**Density, effective electron mass and band gap across crystals that contain silver**

The table below covers 10 crystals that contain silver. The density, effective electron mass and band gap in it were calculated with PBE, using VASP.

\begin{tabular}{lrrrr}
\hline
crystal & structure & density (g/cm³) & electron mass (mₑ) & band gap (eV) \\
\hline
LiTaNbAgO6 & C2 & 5.98 & 1.201 & 2.37 \\
TiAg2WS6 & R3 & 5.35 & 0.610 & 0.35 \\
LiAgIBr & R3m & 5.09 & 0.263 & 1.98 \\
LiAg3Br2Cl2 & P4mm & 5.08 & 0.260 & 0.86 \\
ZrAlAg2BO6 & R3m & 4.96 & 0.358 & 0.94 \\
AgBS2 & I-42d & 4.65 & 0.383 & 2.06 \\
ZnAgP2HO7 & P-1 & 4.08 & 0.478 & 2.60 \\
KAgH2O2 & Pm & 3.47 & 0.492 & 1.06 \\
Na3Ag2Cl5 & C2/m & 3.40 & 0.375 & 2.48 \\
CsKAgSbCl6 & F-43m & 3.27 & 0.354 & 1.34 \\
\hline
\end{tabular}

The effective electron mass spans from 0.260 mₑ for LiAg3Br2Cl2 up to 1.201 mₑ for LiTaNbAgO6. Knowing the density of a crystal in this table doesn't really tell you much about its effective electron mass. One thing to keep in mind: PBE band gaps usually fall short of measured values. Whether all of these crystals can be made is a separate question that calculations of this kind do not answer, since some exist only on paper.